For 15 films with (11-20) faces, the mean nearest-neighbour distance and surface energy were computed with SevenNet-0 in SevenNet. The table shows them.

```
crystal             crystal structure    film  mean nearest-neighbour distance (Å)  surface energy (J/m²)
GeTe(11-20)                       R3m  12.7 Å                               2.7686                  0.279
Sn2Pb3Se3S2(11-20)               R-3m   6.4 Å                               2.7660                  0.318
TaNb3Mo2(11-20)                 P-3m1   6.8 Å                               2.7052                  2.600
PtSb(11-20)                 NiAs type   8.5 Å                               2.6994                  0.575
NaCrSe2(11-20)                   R-3m   3.7 Å                               2.5559                  0.324
FePd(11-20)                      R-3m   8.1 Å                               2.5111                  1.939
TaNb2P3(11-20)                  P-6m2   6.7 Å                               2.4843                  1.882
BeTe(11-20)                  wurtzite   8.0 Å                               2.3875                  0.383
FeNiPt(11-20)                    P3m1   5.3 Å                               2.3833                  1.712
Y2O3(11-20)                     P-3m1   3.7 Å                               2.1350                  1.145
TaN(11-20)                    WC type   7.3 Å                               2.1333                  2.021
NaInF4(11-20)                    R-3m   3.9 Å                               2.1087                  0.211
MoN(11-20)                    WC type   4.3 Å                               2.0752                  1.555
ZnCd2HgO4(11-20)                 P3m1   6.9 Å                               2.0621                  0.432
VCrMo2N4(11-20)                 P-3m1   7.0 Å                               1.9816                  1.615
```

The surface energy ranges from 0.211 J/m² for NaInF4(11-20) to 2.600 J/m² for TaNb3Mo2(11-20). The mean nearest-neighbour distance does not follow the surface energy in any clear way in this set. Averaged over the 3 crystals that contain tantalum, the surface energy is 2.168 J/m², against 0.874 J/m² for the rest.